## Point defects in crystals that contain tellurium: distance to the site's neighbours, substitution energy and change in volume per atom

We ran MACE-MPA-0 calculations in MACE for 12 point defects in crystals that contain tellurium and report their distance to the site's neighbours, substitution energy and change in volume per atom in the following table.

\begin{tabular}{lrrrrr}
\hline
crystal & crystal structure & defect & mean distance to neighbours (Å) & substitution energy (eV) & change in volume (\%) \\
\hline
Cd2TeSe & P3m1 & As-doped, cell of 36 atoms & 2.61 & 0.9 & -1.118 \\
Ga4SnSb2Te & I-42m & Se-doped, cell of 32 atoms & 2.64 & -0.2 & -1.082 \\
CrTe & rock salt & Fe-doped, cell of 32 atoms & 2.85 & 0.7 & -0.759 \\
AlGaTeS2 & Imm2 & Bi-doped, cell of 30 atoms & 2.74 & 1.0 & -0.667 \\
Cd2TeS & P3m1 & Mn-doped, +3\% biaxial strain in the (0001) plane, cell of 36 atoms & 2.60 & 0.4 & -0.416 \\
Ga2Ag2Te3S & C2 & Sb-doped, cell of 32 atoms & 2.71 & 0.8 & -0.187 \\
ZnTe & zinc blende & Hf-doped, cell of 32 atoms & 2.76 & 1.0 & 1.031 \\
MgZnTe2 & P-4m2 & Cd-doped, cell of 32 atoms & 2.87 & 0.0 & 1.278 \\
ZnHgTeSe & R3m & In-doped, cell of 28 atoms & 2.83 & 0.3 & 2.393 \\
AgSbTe2 & R-3m & Pb-doped, cell of 28 atoms & 3.18 & -0.2 & 2.862 \\
SbAsTe2Se & C2 & Br-doped, cell of 30 atoms & 3.33 & -0.3 & 4.464 \\
Pd2Te2SeS & Pm & I-doped, cell of 24 atoms & 2.82 & 0.3 & 6.345 \\
\hline
\end{tabular}

At the top of the range in change in volume per atom sits I-doped Pd2Te2SeS with 6.345 %, and at the bottom As-doped Cd2TeSe with −1.118 %. In most cases, the crystal with the larger distance to the site's neighbours also has the larger change in volume per atom. Compare Fe-doped CrTe and Sb-doped Ga2Ag2Te3S: Fe-doped CrTe has a larger distance to the site's neighbours, 2.85 Å against 2.71 Å, and still its change in volume per atom of −0.759 % is smaller than the −0.187 % of Sb-doped Ga2Ag2Te3S. Although the distance to the site's neighbours of In-doped ZnHgTeSe (2.83 Å) is close to that of I-doped Pd2Te2SeS (2.82 Å), their change in volume per atom differs clearly, 2.393 % for In-doped ZnHgTeSe and 6.345 % for I-doped Pd2Te2SeS. For the 4 entries that contain selenium, the change in volume per atom averages 3.021 %. The remaining entries average 0.258 %.

All defects here are neutral. Their energies refer to atoms exchanged with the pure elements.